Calculated values only: electron mean free path at 300 K and formation energy of 8 crystals of space group P4/mmm, obtained with the unnamed code at the PBEsol level.

| crystal | electron mean free path at 300 K (nm) | formation energy (eV/atom) |
|---|---|---|
| KSrTi2O6 | 4 | −2.7994 |
| Hf3TiN4 | 4 | −1.8667 |
| Zr4CN3 | 6 | −1.7052 |
| TiTa3C4 | 5 | −0.7819 |
| Al2CuIr | 17 | −0.5744 |
| AlGaCo2 | 40 | −0.4797 |
| In4NiCu | 20 | −0.0958 |
| CuAu | 30 | −0.0568 |

Crystals with a longer electron mean free path at 300 K mostly have a higher formation energy as well, though not in every case. Not every pair fits. Zr4CN3 has 6 nm for the electron mean free path at 300 K and TiTa3C4 has 5 nm, but the formation energy of Zr4CN3 (−1.7052 eV/atom) is lower than that of TiTa3C4 (−0.7819 eV/atom). Mean electron mean free path at 300 K: 4 nm for the 3 crystals that contain titanium, 23 nm for all others.